Summary of calculated maximum shift of a host atom and density of states near the Fermi level in point defects in crystals that contain selenium

Below are 12 point defects in crystals that contain selenium with their maximum shift of a host atom and density of states near the Fermi level, each calculated with rVV10 using the unnamed code.

```
crystal     crystal structure                                              defect  max. shift of a host atom (Å)  DOS within 0.4 eV of the Fermi level (states/eV per atom)
TaMoSe4                    Cm          Se vacancy (site 2 of 4), cell of 35 atoms                          0.481                                                       0.48
PdPtSe4                  P2/m                    H interstitial, cell of 25 atoms                          0.444                                                       0.39
Hf4TiSe10               P-3m1          Se vacancy (site 4 of 5), cell of 59 atoms                          0.316                                                       0.28
TiSe2                  P6_3mc                   Se interstitial, cell of 25 atoms                          0.305                                                       0.52
PdSe2                    Pa-3                   Li interstitial, cell of 25 atoms                          0.302                                                       0.58
Mo4Te5Se3                  Pm   Mo-on-Se antisite (site 1 of 3), cell of 24 atoms                          0.267                                                       0.41
Hf3TaTeSe7               P3m1                   Ta interstitial, cell of 37 atoms                          0.261                                                       0.42
NbWSe3S                  Pmm2  W vacancy (next to 2 S and 4 Se), cell of 23 atoms                          0.229                                                       0.52
TaWSe2S2                 P3m1                        Ta vacancy, cell of 23 atoms                          0.158                                                       0.28
Pt5Te2Se8               P-3m1   Se-on-Pt antisite (site 2 of 3), cell of 45 atoms                          0.151                                                       0.33
Zr2TiSe4S2               P3m1          Se vacancy (site 1 of 4), cell of 35 atoms                          0.116                                                       0.43
ZrMoSe4                 P-6m2                 Zr-on-Mo antisite, cell of 24 atoms                          0.087                                                       0.50
```

Of all the crystals listed, the Se vacancy in TaMoSe4 has the largest maximum shift of a host atom (0.481 Å) and the Zr-on-Mo antisite in ZrMoSe4 the smallest (0.087 Å). The maximum shift of a host atom and the density of states near the Fermi level do not show any clear connection across these crystals. Taking only the 3 crystals that contain sulfur, the mean maximum shift of a host atom is 0.168 Å. The remaining crystals average 0.290 Å.